**Formation energy and volume per atom of crystals that contain zinc**

Here are the calculated formation energy and volume per atom of 11 crystals that contain zinc. Method: PBE+D3, run in VASP 6.6.1. The mean atomic mass was not computed. It is taken from each formula.

```
crystal,structure,formation energy (eV/atom),volume per atom (Å³),mean atomic mass (u)
ZnCd2Hg2S5,Imm2,-0.513,24.18,85
Zn2SeS,R3m,-0.780,21.08,60
Cu2ZnSnS4,Pmn2_1,-0.535,19.81,55
Cu2ZnSnS4,I-42m,-0.542,19.80,55
ZnSe,rock salt,-0.438,18.76,72
Zn2AgAu,Heusler,-0.244,15.73,109
ZnCdO2,Cmmm,-1.215,15.07,52
ZnCu,P4mm,-0.048,12.44,64
MgZn2O3,P6_3mc,-1.883,12.15,34
MgZn2O3,P3m1,-1.884,12.14,34
Mg4ZnO5,Immm,-2.535,9.45,24
```

In volume per atom, Mg4ZnO5 sits at the bottom with 9.45 Å³. ZnCd2Hg2S5 sits at the top with 24.18 Å³. Where the mean atomic mass is higher, the volume per atom is usually larger too.

The trend fails for Zn2AgAu and Zn2SeS. Zn2AgAu has the higher mean atomic mass of the two, 109 u against 60 u. Still, its volume per atom is smaller, at 15.73 Å³ against 21.08 Å³. The mean volume per atom is 21.22 Å³ for the 4 crystals that contain sulfur and 13.68 Å³ for the rest.

Whether every crystal here can be made is not clear from these calculations. Some are hypothetical.